We run VASP with mBJ on 8 crystals that contain oxygen and report their calculated minimum direct gap and effective electron mass in the table. We take the crystal structures as relaxed with PBEsol and do not relax them again.

```json
[
  {"crystal": "ZrHfTiGeO8", "structure": "I-4", "minimum direct gap (eV)": 4.40, "electron mass (mₑ)": 3.284},
  {"crystal": "V2Zn2O7", "structure": "C2/m", "minimum direct gap (eV)": 2.80, "electron mass (mₑ)": 2.019},
  {"crystal": "YScAl2O6", "structure": "Imm2", "minimum direct gap (eV)": 5.02, "electron mass (mₑ)": 1.918},
  {"crystal": "ZrO2", "structure": "P4_2/nmc", "minimum direct gap (eV)": 5.10, "electron mass (mₑ)": 0.975},
  {"crystal": "Al3BiO6", "structure": "Pm", "minimum direct gap (eV)": 1.70, "electron mass (mₑ)": 0.869},
  {"crystal": "AlGaCu2O4", "structure": "P-3m1", "minimum direct gap (eV)": 2.96, "electron mass (mₑ)": 0.642},
  {"crystal": "InAsO4", "structure": "P3_121", "minimum direct gap (eV)": 4.94, "electron mass (mₑ)": 0.517},
  {"crystal": "In2O3", "structure": "R-3c", "minimum direct gap (eV)": 3.15, "electron mass (mₑ)": 0.279}
]
```

Sorting by the effective electron mass leaves the minimum direct gap without any clear pattern. Of all entries, ZrHfTiGeO8 has the largest effective electron mass, at 3.284 mₑ, and In2O3 has the smallest, at 0.279 mₑ.